For 13 point defects in crystals that contain phosphorus, the table lists maximum shift of a host atom, outward shift of the neighbours and defect formation energy as calculated at the PET-MAD-S 1.6+D3(BJ) level in UPET.

| crystal | crystal structure | defect | max. shift of a host atom (Å) | mean outward shift of neighbours (Å) | defect formation energy (eV) |
|---|---|---|---|---|---|
| In4As3P | Amm2 | In vacancy (next to 4 As), cell of 31 atoms | 0.32 | −0.30 | 3.86 |
| Al2Ga2SbP3 | R3m | Sb vacancy, cell of 31 atoms | 0.50 | −0.25 | 2.02 |
| Ga2In4As3P3 | Cm | In vacancy (site 1 of 4), cell of 23 atoms | 0.42 | −0.18 | 4.19 |
| Al2Ga2As3P | P-4m2 | Ga vacancy, +0.5% biaxial strain in the (001) plane, cell of 31 atoms | 0.18 | −0.16 | 3.91 |
| Al3Ga2P5 | Imm2 | P-on-Ga antisite, cell of 30 atoms | 0.09 | −0.08 | 2.48 |
| AlGa2As2P | I-4m2 | P-on-Ga antisite, cell of 30 atoms | 0.08 | −0.07 | 2.47 |
| Al2Ga4As3P3 | P1 | P-on-Ga antisite (site 2 of 4), cell of 36 atoms | 0.08 | −0.06 | 2.62 |
| NbP | I4_1md | Nb vacancy, cell of 35 atoms | 0.08 | −0.06 | 1.24 |
| Al3In2As3P2 | R3m | P-on-As antisite (site 2 of 3), cell of 30 atoms | 0.06 | −0.06 | −0.09 |
| GaP | R-3m | P-on-Ga antisite, cell of 28 atoms | 0.07 | −0.03 | 3.12 |
| AlGa7As6P2 | R3 | Al-on-Ga antisite (site 2 of 3), cell of 32 atoms | 0.02 | 0.00 | −0.29 |
| WMoP2Cl2 | P3m1 | Mo-on-W antisite, +2.25% biaxial strain in the (0001) plane, cell of 24 atoms | 0.01 | 0.00 | −0.37 |
| Al4SbAs2P | P-42m | As-on-P antisite, cell of 64 atoms | 0.06 | 0.06 | 0.12 |

On the whole, the maximum shift of a host atom rises with the defect formation energy, though not for every pair. The tendency does not hold for the P-on-Ga antisite in GaP and the Sb vacancy in Al2Ga2SbP3. Although the P-on-Ga antisite in GaP has the higher defect formation energy, 3.12 eV compared with 2.02 eV, its maximum shift of a host atom of 0.07 Å is smaller than the 0.50 Å of the Sb vacancy in Al2Ga2SbP3. Among the 8 entries that contain gallium, the defect formation energy averages 2.56 eV. The remaining crystals average 0.95 eV.